## Density and volume per atom, computed for crystals that contain zirconium

This table covers 11 crystals that contain zirconium. Their density and volume per atom were calculated with PBEsol using GPAW.

| crystal | structure | density (g/cm³) | volume per atom (Å³) |
|---|---|---|---|
| Zr6SiSnB | P-6 | 6.8 | 19.128 |
| Zr2TiC3 | I4/mmm | 6.2 | 11.848 |
| Zr3Hf3Al6C10 | P-3m1 | 6.9 | 11.912 |
| BaZrPb2Se7 | Imma | 6.0 | 30.176 |
| ZrHf3O8 | C222 | 7.4 | 14.023 |
| Ba2ZrTiO6 | P4/mmm | 6.2 | 13.647 |
| ZrBe12 | I4/mmm | 2.8 | 9.023 |
| Zr2HfTiN4 | P-6m2 | 8.7 | 11.081 |
| Sr2ZrSnO6 | P4/m | 5.9 | 13.471 |
| ZrPt | CsCl type | 13.1 | 18.166 |
| ScZr4AlN2 | P-6m2 | 5.7 | 16.934 |

Sorting the table by volume per atom does not bring the densities into any clear order. The density of a crystal equals its mean atomic mass over its volume per atom. For mass in u and volume in Å³, a factor of 1.6605 converts the result to g/cm³. The density ranges from 2.8 g/cm³ for ZrBe12 to 13.1 g/cm³ for ZrPt.